Band gaps of crystals that contain rubidium

For 10 crystals that contain rubidium, the table gives band gaps as calculated with PBE in FLEUR. The structures were relaxed beforehand with PBEsol. The formula alone fixes the mean atomic mass, so it is not a result of the calculations.

```
crystal                     mean atomic mass (u)  band gap (eV)
Rb2SnCl6 (Fm-3m)                              56          2.528
RbBiO3 (cubic perovskite)                     68          0.000
RbAu3Se2 (P-3m1)                             139          1.147
RbAlF4 (P4/mbm)                               31          7.255
Rb2O (antifluorite)                           62          1.558
RbKO (P4/nmm)                                 47          1.595
RbLaAsCl (R3m)                                84          1.768
Rb2PbCl6 (Fm-3m)                              66          1.224
RbCdBr3 (cubic perovskite)                    88          0.842
RbCl (rock salt)                              60          5.056
```

A larger band gap tends to go with a lower mean atomic mass. Against this tendency, RbAu3Se2 has a larger band gap than RbBiO3 (1.147 eV against 0.000 eV) and yet a higher mean atomic mass (139 u against 68 u). The largest band gap in the table belongs to RbAlF4, 7.255 eV, the smallest to RbBiO3, 0.000 eV.